This table covers 11 crystals that contain oxygen. The columns give formation energy, volume per atom and maximum atomic spin moment, calculated with PBEsol in the unnamed plane-wave code.

| crystal | formation energy (eV/atom) | volume per atom (Å³) | max. spin moment of an atom (μB) |
|---|---|---|---|
| SrReTeO6 (P312) | -1.773 | 14.7 | 0.570 |
| Ba2CuTeO6 (I4/mmm) | -1.849 | 13.3 | 0.545 |
| Y2MnFeO6 (P-6m2) | -2.549 | 12.2 | 3.172 |
| DyNbO4 (P2/c) | -3.169 | 12.1 | 4.860 |
| MoSnO4 (I4_1md) | -1.746 | 11.7 | 1.155 |
| TaGaCu4O8 (I-4m2) | -1.246 | 11.5 | 0.574 |
| Sr2FeRuO6 (P4/mmm) | -1.991 | 11.5 | 2.804 |
| Sr2MnGaO5F (Pmmm) | -2.474 | 11.3 | 2.326 |
| CuSnO3 (R32) | -1.124 | 11.2 | 0.618 |
| MgCoPt2O4 (P2/m) | -1.242 | 10.5 | 0.141 |
| LiVFeO4 (Cmcm) | -1.995 | 10.5 | 3.296 |

The formation energy is highest for CuSnO3 (-1.124 eV/atom) and lowest for DyNbO4 (-3.169 eV/atom). Crystals with a higher formation energy mostly have a smaller maximum atomic spin moment. Compare CuSnO3 and Ba2CuTeO6. For CuSnO3, the formation energy is -1.124 eV/atom, for Ba2CuTeO6 it is -1.849 eV/atom. So the formation energy of CuSnO3 is higher. But the maximum atomic spin moment of CuSnO3, 0.618 μB, is larger than that of Ba2CuTeO6, 0.545 μB.